This table holds calculated band gaps for 10 crystals that contain tin. The calculations used PBE+D3(BJ) as implemented in Quantum ESPRESSO. Mean atomic mass: from the formula, not computed.

\begin{tabular}{lrr}
\hline
crystal & mean atomic mass (u) & band gap (eV) \\
\hline
CdGe2SnTe2 (R3m) & 105 & 0.00 \\
MgSnI2O2 (Pmm2) & 71 & 0.00 \\
CuSn7O8 (I4mm) & 64 & 0.00 \\
Al4SnC2 (R3m) & 36 & 0.00 \\
SnSe2 (P6\_3mc) & 92 & 0.16 \\
GeSnBi3SbTe8 (Cm) & 140 & 0.22 \\
SnSeS (P-3m1) & 77 & 0.72 \\
ZnSnS3 (R-3) & 56 & 1.15 \\
SnPb3O4 (Pm) & 101 & 1.55 \\
CaZnSn2O4 (P4mm) & 51 & 1.57 \\
\hline
\end{tabular}

Sorting by the mean atomic mass gives no recognizable order in the band gap.

With PBE+D3(BJ), calculated band gaps tend to come out smaller than in experiment. The results do not establish that every crystal can be made. Some of them exist only on paper.